For 18 point defects in crystals that contain oxygen, the table gives the gap between filled and empty levels and maximum atomic spin moment, as calculated with HSEsol in VASP 6.6.1. Structures: relaxed with r2SCAN before these calculations.

```
crystal    crystal structure                             defect  gap between filled and empty levels (eV)  max. spin moment of an atom (μB)
Ti2GaCuO6                 R3         Mn-doped, cell of 40 atoms                                      0.00                              4.52
Na2SeO4                 Fddd       Se vacancy, cell of 27 atoms                                      3.23                              1.30
Na3ClO                 Pm-3m   O interstitial, cell of 41 atoms                                      0.60                              0.94
Mg4CdO5                I-4m2                              20% N                                      0.00                              0.72
ScInO3                   R-3       In vacancy, cell of 39 atoms                                      1.79                              0.65
Zn2Sn3O8              P6_3mc          N-doped, cell of 26 atoms                                      2.06                              0.56
BaHf2PbO6               Pmm2                            4.17% N                                      1.63                              0.52
Mg2ZnO3                P-3m1                            4.17% N                                      1.57                              0.49
Ba2LaTaO6               Pmm2  Ta interstitial, cell of 31 atoms                                      1.20                              0.44
LiO                 P6_3/mmc                             25% As                                      0.00                              0.44
TiO2                    Pbcn                             25% Ga                                      1.40                              0.42
Ta2O5                   Pbam         Zr-doped, cell of 28 atoms                                      0.19                              0.38
K2BrClO6                 R3m       Cl vacancy, cell of 69 atoms                                      3.38                              0.38
SrWO4                 I4_1/a         Ta-doped, cell of 24 atoms                                      0.33                              0.34
Zr2HfTiO8              I-42m          P-doped, cell of 24 atoms                                      0.87                              0.32
SiO2                  P3_221                           8.33% Au                                      1.08                              0.29
ScAl2BiO6                 R3       Sc vacancy, cell of 39 atoms                                      0.61                              0.25
LuVO4                 I4_1/a         Sn-doped, cell of 24 atoms                                      0.06                              0.25
```

The maximum atomic spin moment does not follow the gap between filled and empty levels in any clear way.